**Calculated minimum direct gaps for crystals that contain oxygen**

The table lists minimum direct gaps for 11 crystals that contain oxygen, calculated at the LDA level with GPAW. Before these calculations, all structures had been relaxed with HSE06+D3. Mean atomic masses are taken from the formulas, not from the calculations.

| crystal | minimum direct gap (eV) | mean atomic mass (u) |
|---|---|---|
| H2C10SO2F4 (P-1) | 3.23 | 14 |
| CO2 (rutile) | 6.72 | 15 |
| CO2 (Cmce) | 7.73 | 15 |
| CO2 (Pbcn) | 6.34 | 15 |
| H2SeC10O2F4 (P-1) | 3.13 | 16 |
| FeC5O5 (C2/c) | 3.61 | 18 |
| TeH2C10O2F4 (P-1) | 2.75 | 19 |
| CaCl2O4 (Ccce) | 2.78 | 25 |
| AsOF (Cc) | 4.15 | 37 |
| RuC3Br2O3 (C2/m) | 2.13 | 38 |
| Bi2S2O (P4/nmm) | 0.77 | 100 |

- The mean atomic mass tends to run against the minimum direct gap: a larger minimum direct gap usually comes with a lower mean atomic mass.
- The tendency does not hold for AsOF and H2SeC10O2F4. With a larger minimum direct gap (4.15 eV against 3.13 eV), AsOF still has a higher mean atomic mass (37 u against 16 u).
- Another counterexample comes from CO2 (rutile), whose minimum direct gap (6.72 eV) is larger than that of H2C10SO2F4 (3.23 eV). Its mean atomic mass, however, is higher, at 15 u versus 14 u for H2C10SO2F4.
- The minimum direct gap of CO2 (Cmce), 7.73 eV, is the largest minimum direct gap listed, while that of Bi2S2O, 0.77 eV, is the smallest minimum direct gap.